### Calculated maximum atomic spin moment and formation energy of crystals that contain strontium

This table holds calculated maximum atomic spin moment and formation energy for 12 crystals that contain strontium. I ran the calculations in VASP at the PBE+U level.

```
crystal               max. spin moment of an atom (μB)  formation energy (eV/atom)
Sr3MnSi5O14 (P321)                                 4.6                      -3.238
SrCaFe4O8 (Imm2)                                   4.1                      -2.162
Ba2Sr2Mn2O7 (P2_1/c)                               3.8                      -2.713
Sr2MnZn2F12 (P-1)                                  3.0                      -3.144
SrCr2O4 (Pmn2_1)                                   2.9                      -2.665
Ba4SrCr5O14 (P-3m1)                                2.9                      -2.638
Sr2MgCr2O7 (P-42_1m)                               2.0                      -2.660
SrV2O4 (Cmc2_1)                                    1.9                      -2.605
Sr8V4O17 (Imm2)                                    1.8                      -2.976
Sr2Tl2NiO6 (I4/mmm)                                1.6                      -1.771
SrNi2O4 (Pnma)                                     1.5                      -1.586
BaSrNi4O8 (Pmmn)                                   1.3                      -1.604
```

Crystals with a higher formation energy mostly have a smaller maximum atomic spin moment. I note SrCaFe4O8 and Sr8V4O17 as one departure from the rule. The formation energy of SrCaFe4O8 (-2.162 eV/atom) is higher than that of Sr8V4O17 (-2.976 eV/atom), and still its maximum atomic spin moment, 4.1 μB, is larger than 1.8 μB. The maximum atomic spin moment ranges from 1.3 μB for BaSrNi4O8 to 4.6 μB for Sr3MnSi5O14. Separating out the 3 crystals that contain manganese gives a mean maximum atomic spin moment of 3.8 μB for them and 2.2 μB for the rest. Not all of the crystals here are known to be makeable, and calculations of this kind do not decide it. Some exist only on paper.